Table of work function and mean nearest-neighbour distance for films that contain gold

Calculated with PBE in SIESTA 5.4.2, the work function and mean nearest-neighbour distance of 11 films that contain gold are set out below.

```
crystal,crystal structure,film,work function (eV),mean nearest-neighbour distance (Å)
AgAu(11-20),–,"9 Å, Ag at the surface",4.4,2.86
AuSn(10-10),NiAs type,15.3 Å,4.0,2.85
Au3Pd2(111),–,"12 Å, Pd at the surface",5.1,2.85
Mg2AgAu(110),–,"9 Å, Ag at the surface",3.8,2.82
MgAu(110),–,"9 Å, Au at the surface",3.9,2.82
Mg3Au(0001),P6_3/mmc,8.5 Å,2.7,2.80
AuPdSn2(11-20),–,"8 Å, Sn at the surface",4.3,2.77
Li10Cd5Ag3Au2(100),–,"11 Å, Au at the surface",3.5,2.74
CuAuSnBi(10-10),–,"7 Å, Bi at the surface",4.2,2.67
CuAu2Pd3(11-20),–,"8 Å, Cu at the surface",4.6,2.65
Cu3Au2Sn10(110),–,"8 Å, Au at the surface",4.0,2.63
```

The values of mean nearest-neighbour distance span the interval between Cu3Au2Sn10(110), with 2.63 Å, and AgAu(11-20), with 2.86 Å. No clear pattern links the mean nearest-neighbour distance to the work function in these data.